Shear modulus, lattice parameter a and bulk modulus of selected crystals of space group P31m that contain nitrogen

The shear modulus, lattice parameter a and bulk modulus of 12 crystals of space group P31m that contain nitrogen were calculated with PET-MAD-S 1.6, using UPET 0.3.1, and are collected in the table.

```
crystal      shear modulus (GPa)   a (Å)  bulk modulus (GPa)
Sc5AlN6                       71  6.2892                 157
YIn5N6                        48  6.2368                 130
Sc2AlIn3N6                    59  6.0165                 149
ScAl2In3N6                    72  5.8619                 163
GaIn2B3P3N3                   74  5.7297                 145
Ga2InB3P3N3                   92  5.6339                 154
Al2Ga3InN6                   106  5.5715                 186
Al9GaIn2N12                  106  5.5144                 187
TaNb2V3N6                     43  5.4194                 232
Ta2NbV3N6                     46  5.4055                 237
Al5GaN6                      124  5.4017                 193
TiWN                         108  5.1504                 251
```

At 6.2892 Å, the lattice parameter a of Sc5AlN6 is the largest in the table. That of TiWN, 5.1504 Å, is the smallest. The lattice parameter a tends to fall as the bulk modulus rises. Compare Sc5AlN6 with GaIn2B3P3N3: the bulk modulus is 157 GPa and 145 GPa respectively, so Sc5AlN6 has the higher bulk modulus, yet its lattice parameter a is larger (6.2892 Å against 5.7297 Å). Splitting the table, the 3 crystals that contain scandium average 6.0559 Å in lattice parameter a, while the others average 5.5626 Å.

Not every crystal here need be one that can be made, since some exist only on paper, and the calculations do not settle this.